## Screening of crystals of three elements by density and mean nearest-neighbour distance

This table brings together the density and mean nearest-neighbour distance of 19 crystals of three elements. The numbers come from calculations with PBEsol in VASP. One column, the mean atomic mass, is simply worked out from the formula rather than calculated.

```
crystal,structure,density (g/cm³),mean atomic mass (u),mean nearest-neighbour distance (Å)
Ta2CrSi6,C222,7.940,65,2.5008
BaHgPb,C2/m,9.456,182,3.1658
Li2NbO2,P-3m1,5.217,28,1.9082
HfWO5,Amm2,7.480,63,1.9084
Ga8As5P3,R3m,4.909,64,2.3971
CoPdSi2,P2_1,7.551,55,2.3791
Al7GaAs8,C2/m,4.896,54,2.6204
Y2Sc3N5,I4/mmm,5.070,38,2.2590
Cr3AlB4,Pmmm,5.516,28,1.9482
Sc3NiPt2,P-3m1,9.659,97,2.7471
RbCuF3,cubic perovskite,5.120,41,2.1970
MgCo4O5,I-4m2,5.176,34,1.9137
Co3NiRh,Imm2,10.083,68,2.4179
Ba2Nb2O7,Cmc2_1,5.949,52,2.0415
Ge2SnO3,I4/mmm,5.111,52,2.0351
Al4PtRh,P4/mmm,6.618,68,2.5425
Cs4P3Cl3,Cm,3.148,73,2.9627
Si2Sn2Pb,R3m,5.643,100,2.6180
TaGaO4,C2/m,6.967,52,1.8932
```

Crystals with a larger mean nearest-neighbour distance mostly have a higher mean atomic mass as well, though the trend is not strict. Compare Y2Sc3N5 with HfWO5: the mean nearest-neighbour distance is larger for Y2Sc3N5 (2.2590 Å against 1.9084 Å), while the mean atomic mass is lower (38 u against 63 u). Among these crystals, BaHgPb has the largest mean nearest-neighbour distance, at 3.1658 Å, while TaGaO4 has the smallest mean nearest-neighbour distance, at 1.8932 Å.